Table of shortest interatomic distance and density for elemental crystals

Calculations with PBE in the unnamed code yield the shortest interatomic distance and density of the 6 elemental crystals in the table.

```json
[
  {"crystal": "Ba (bcc)", "shortest distance (Å)": 4.35, "density (g/cm³)": 3.60},
  {"crystal": "Cd (hcp)", "shortest distance (Å)": 3.02, "density (g/cm³)": 8.14},
  {"crystal": "La (diamond)", "shortest distance (Å)": 2.89, "density (g/cm³)": 6.17},
  {"crystal": "Zn (diamond)", "shortest distance (Å)": 2.52, "density (g/cm³)": 4.39},
  {"crystal": "Ti (diamond)", "shortest distance (Å)": 2.46, "density (g/cm³)": 3.47},
  {"crystal": "Si (Ia-3)", "shortest distance (Å)": 2.34, "density (g/cm³)": 2.53}
]
```

- At the extremes of density stand Cd with 8.14 g/cm³ and Si with 2.53 g/cm³.
- The shortest interatomic distance and the density tend to increase together across the table.
- A counterexample is Ba, whose shortest interatomic distance of 4.35 Å is larger than the 2.89 Å of La, while its density, 3.60 g/cm³, is lower than the 6.17 g/cm³ found for La.